Calculated minimum direct gaps of crystals of space group R-3

In this round I calculated minimum direct gaps for 15 crystals of space group R-3 using GPAW with PBE, and I list the values here. The starting point was a set of structures relaxed earlier with PBEsol. I list the mean atomic mass for reference. It comes from the chemical formula, not from the calculations.

| crystal | minimum direct gap (eV) | mean atomic mass (u) |
|---|---|---|
| LiAsF6 | 5.2 | 24.48 |
| Ba2LaTaO6 | 3.9 | 69.05 |
| Sc3InO6 | 4.1 | 34.57 |
| Hf3GeO8 | 4.1 | 61.34 |
| LiTaO3 | 4.5 | 47.18 |
| HfAg2MoO6 | 1.0 | 58.62 |
| LiBiF6 | 2.8 | 41.24 |
| LiPF6 | 7.7 | 18.99 |
| AlBiO3 | 3.3 | 56.79 |
| MgZrB2O6 | 4.4 | 23.31 |
| SrSnB2O6 | 4.4 | 32.39 |
| Al3GaO6 | 4.8 | 24.67 |
| In6WO12 | 2.2 | 56.04 |
| LiSbF6 | 4.9 | 30.34 |
| GeSn3O8 | 1.0 | 46.40 |

Broadly, a crystal with a higher mean atomic mass has a smaller minimum direct gap in these results. The trend fails for Hf3GeO8 and GeSn3O8. Hf3GeO8 leads in mean atomic mass, 61.34 u to 46.40 u, and yet its minimum direct gap of 4.1 eV is larger than the 1.0 eV of GeSn3O8. The mean atomic mass of LiTaO3, 47.18 u, is close to that of GeSn3O8, 46.40 u. The minimum direct gap is not, since I get 4.5 eV and 1.0 eV. Whether all of these crystals can actually be made is not shown by calculations like these, and some of them exist only on paper.